Below are minimum optical phonon frequency and formation energy for 9 crystals that contain titanium. Every value comes from PET-OMat-S+D3(BJ) calculations done in UPET.

| crystal | structure | min. optical phonon at Γ (cm⁻¹) | formation energy (eV/atom) |
|---|---|---|---|
| ZrTiCo2Sb2 | P-4m2 | 109 | -0.7404 |
| Ti4BrN4Cl3 | Fmm2 | 73 | -1.6766 |
| Ti2Cd2P3Cl3 | C2/m | -90 | -0.7031 |
| ZrTiS6 | Pm | 71 | -1.2475 |
| RbTiCuN2 | P-4m2 | 67 | -0.5762 |
| HfTiCl8 | P2 | 44 | -1.9924 |
| Ti3Pt3SiGe2 | I-4m2 | 87 | -0.8842 |
| Ti3SnN4Cl4 | Cmm2 | 84 | -1.3389 |
| Ti2BrN2Cl | R3m | 92 | -1.6109 |

For this set, formation energy shows no obvious dependence on minimum optical phonon frequency. Range of minimum optical phonon frequency: from -90 cm⁻¹ for Ti2Cd2P3Cl3 up to 109 cm⁻¹ for ZrTiCo2Sb2.

Where the table lists a negative phonon frequency, read it as imaginary. Such a mode means that this form of the structure is not stable.